# Density and volume per atom of crystals that contain scandium

I ran PBEsol calculations in VASP for 7 crystals that contain scandium, and the table collects their density and volume per atom. Mean atomic masses are not from the calculations but from the formulas.

```
crystal         structure  density (g/cm³)  volume per atom (Å³)  mean atomic mass (u)
ScNbPb4              I422            10.62                  25.2                 161.1
YSc3Ga3In2Sb9        P31m             6.36                  25.5                  97.7
Sc3Zn2Ga3CdO12         Cm             5.32                  11.6                  37.1
LaSc3N4            I4/mmm             5.23                  13.1                  41.2
Sc2Al4GaBN8         I-4m2             3.73                  10.9                  24.4
ScN              P4_2/mnm             3.37                  14.5                  29.5
Mg2ScCuS4            Amm2             2.76                  21.5                  35.7
```

Sorting by volume per atom puts the crystals roughly, but not exactly, in order of rising mean atomic mass. ScN does not fit the trend. Compared with Sc3Zn2Ga3CdO12, its volume per atom is larger (14.5 Å³ against 11.6 Å³), while its mean atomic mass is lower (29.5 u against 37.1 u).

Mg2ScCuS4 and LaSc3N4 likewise do not fit. Of the two, Mg2ScCuS4 has the larger volume per atom, 21.5 Å³ as opposed to 13.1 Å³, yet I get a mean atomic mass of 35.7 u for Mg2ScCuS4, which is lower than the 41.2 u of LaSc3N4. With almost equal volumes per atom, 25.2 Å³ for ScNbPb4 and 25.5 Å³ for YSc3Ga3In2Sb9, the two still differ clearly in mean atomic mass: 161.1 u against 97.7 u.